### Worked example: bulk modulus and density of crystals of space group I4/mmm

For this exercise we take 11 crystals of space group I4/mmm and tabulate their bulk modulus and density, values that were calculated with r2SCAN using the unnamed code.

| crystal | bulk modulus (GPa) | density (g/cm³) |
|---|---|---|
| Nb2W2C3 | 295 | 11.7 |
| Ba3Zr2O7 | 130 | 6.1 |
| TaAl3 | 143 | 7.0 |
| ZrPt8 | 254 | 19.4 |
| LiPt8 | 242 | 19.5 |
| La3Te2S | 61 | 6.2 |
| Ru2Ge3 | 171 | 9.6 |
| ThAl8Pd4 | 136 | 6.8 |
| V7Cu | 191 | 6.7 |
| Ge | 65 | 5.0 |
| Hf6Ta | 112 | 13.6 |

The density is highest for LiPt8, at 19.5 g/cm³, and lowest for Ge, at 5.0 g/cm³. The bulk modulus and the density tend to rise together: where the bulk modulus is higher, the density is usually higher too. A case that runs against it is V7Cu, whose bulk modulus of 191 GPa exceeds the 112 GPa of Hf6Ta, while its density of 6.7 g/cm³ is lower than the value for Hf6Ta, 13.6 g/cm³.